Electron affinity and band gap for a set of films that contain antimony

For 8 films that contain antimony, the following table gives the electron affinity and band gap as calculated with HSE06 in VASP. A relaxation with PBEsol provides the crystal structures used here.

```
crystal,crystal structure,film,electron affinity (eV),band gap (eV)
AlGa2Sb2As(010),Imm2,6.4 Å,4.63,0.5
In3SbP2(100),I-4m2,6.5 Å,4.38,0.7
Sc2Sb2Te5Se(010),Cm,6.0 Å,4.35,0.9
In3SbAsP(010),Imm2,10.9 Å,3.84,1.2
LiSbTe2(10-10),P-3m1,11.1 Å,4.04,1.2
AlGaSbAs(11-20),R3m,8.4 Å,3.85,1.4
CdSb(001),Pbca,4.3 Å,3.36,1.5
Na2Mg2SbAs(110),Pmma,4.5 Å,2.48,1.6
```

Na2Mg2SbAs(110) has the largest band gap in the table, 1.6 eV, and AlGa2Sb2As(010) has the smallest, 0.5 eV. Where the band gap is larger, the electron affinity is mostly smaller. AlGaSbAs(11-20) and In3SbAsP(010) go against this tendency: AlGaSbAs(11-20) has the larger band gap (1.4 eV against 1.2 eV), yet its electron affinity is larger (3.85 eV against 3.84 eV).